Summary of computed outward shift of the neighbours and maximum shift of a host atom for point defects in crystals that contain germanium

The table lists the outward shift of the neighbours and maximum shift of a host atom of 12 point defects in crystals that contain germanium, calculated with MACE-MPA-0 in MACE.

```
crystal	crystal structure	defect	mean outward shift of neighbours (Å)	max. shift of a host atom (Å)
Si9Ge	I-4m2	Ge-on-Si antisite (site 4 of 5), cell of 50 atoms	0.035	0.04
Si11Ge	P3m1	Si-on-Ge antisite, cell of 48 atoms	-0.032	0.05
Si3GeC2	Pmm2	Si-on-Ge antisite, cell of 24 atoms	-0.044	0.05
Ge2SiN4	Cc	Ge-on-Si antisite, cell of 28 atoms	0.097	0.10
Mg2TiGeO6	R3	Mg-on-Ti antisite, cell of 40 atoms	0.088	0.13
Si5Ge5Sn4	Cm	Sn-on-Ge antisite (site 3 of 5), cell of 28 atoms	0.124	0.15
Si3Ge3N8	Pm	Si vacancy (site 3 of 3), cell of 27 atoms	0.055	0.24
BeGeTeC	I2_12_12_1	Te vacancy, +3% biaxial strain in the (010) plane, cell of 31 atoms	-0.100	0.33
Si2GeSn	P-4m2	Ge vacancy, cell of 31 atoms	-0.382	0.40
Si11Ge3	R3m	Ge vacancy (next to 4 Ge), cell of 41 atoms	-0.368	0.41
Si3Ge2C	P3m1	Ge vacancy (site 2 of 2), cell of 23 atoms	-0.346	0.45
Si6Ge5Sn	Cm	Si vacancy (site 4 of 6), cell of 23 atoms	-0.582	2.12
```

When the crystals were compared pairwise, the one with the larger outward shift of the neighbours usually had the smaller maximum shift of a host atom. An exception was the Sn-on-Ge antisite in Si5Ge5Sn4, whose outward shift of the neighbours of 0.124 Å exceeded the 0.035 Å of the Ge-on-Si antisite in Si9Ge, while its maximum shift of a host atom of 0.15 Å was larger than the 0.04 Å of the Ge-on-Si antisite in Si9Ge.